Computed density and density of states near the Fermi level for crystals that contain platinum

Calculations with PBE in VASP 6.6.1 have now been completed for 13 crystals that contain platinum, and the table presents the resulting density and density of states near the Fermi level.

| crystal | structure | density (g/cm³) | DOS within 0.2 eV of the Fermi level (states/eV per atom) |
|---|---|---|---|
| Al5Pt | P4/mmm | 5.728 | 0.383 |
| Ti2PtIrSi4 | Pm | 8.443 | 0.460 |
| CuPtAsI | P3m1 | 8.601 | 0.584 |
| Ni3PtGe4 | Pm | 9.432 | 0.342 |
| Au2PtSnO4 | P-3m1 | 10.335 | 0.330 |
| Pt3Te4 | R-3m | 10.547 | 0.333 |
| AlNiCuPt | F-43m | 10.861 | 0.502 |
| CoNi2Pt | R3m | 12.422 | 1.313 |
| PtIrSiGe | Pmn2_1 | 12.992 | 0.151 |
| PtRhPb4 | I422 | 13.146 | 0.570 |
| Fe4CoPt3 | I4/mmm | 13.465 | 0.832 |
| Pd3Pt3Si2 | Pmmm | 13.585 | 0.330 |
| FeNiPtRe | Pmmm | 15.712 | 1.256 |

The density of states near the Fermi level ranges from 0.151 states/eV per atom for PtIrSiGe to 1.313 states/eV per atom for CoNi2Pt. The values of density and density of states near the Fermi level do not appear to be related in any systematic way here. Taking separately the 4 crystals that contain nickel, one obtains a mean density of states near the Fermi level of 0.853 states/eV per atom. The other crystals give a mean of 0.441 states/eV per atom.

It is generally the case that PBE gives slightly larger volumes than measured, and hence slightly low densities.